The table holds calculated volume per atom, density and isotopically pure lattice thermal conductivity at 300 K. It covers 9 crystals of space group R-3m. The calculations used PET-OMAD-S in UPET 0.3.1.

\begin{tabular}{lrrr}
\hline
crystal & volume per atom (Å³) & density (g/cm³) & lattice thermal conductivity at 300 K, single isotopes (W/(m K)) \\
\hline
YSc2In2N5 & 12.329 & 6.4 & 7.6 \\
RbTlO2 & 16.620 & 8.0 & 3.7 \\
Sc3GaN4 & 10.695 & 5.1 & 9.9 \\
RbLuS2 & 25.429 & 5.3 & 2.9 \\
B & 7.165 & 2.5 & 142.3 \\
RbLuTe2 & 35.202 & 6.1 & 1.6 \\
B6O & 7.284 & 2.6 & 219.9 \\
KBiTe2 & 36.156 & 5.8 & 1.4 \\
RbLuSe2 & 28.710 & 6.0 & 3.0 \\
\hline
\end{tabular}

- As a rule, the isotopically pure lattice thermal conductivity at 300 K is lower where the volume per atom is larger. The rule is not strict.
- Compare B6O and B. The volume per atom of B6O is larger: 7.284 Å³ against 7.165 Å³. But its isotopically pure lattice thermal conductivity at 300 K is higher: 219.9 W/(m K) against 142.3 W/(m K).
- Crystals that contain rubidium: 4 entries, mean isotopically pure lattice thermal conductivity at 300 K 2.8 W/(m K). All others: mean isotopically pure lattice thermal conductivity at 300 K 76.2 W/(m K).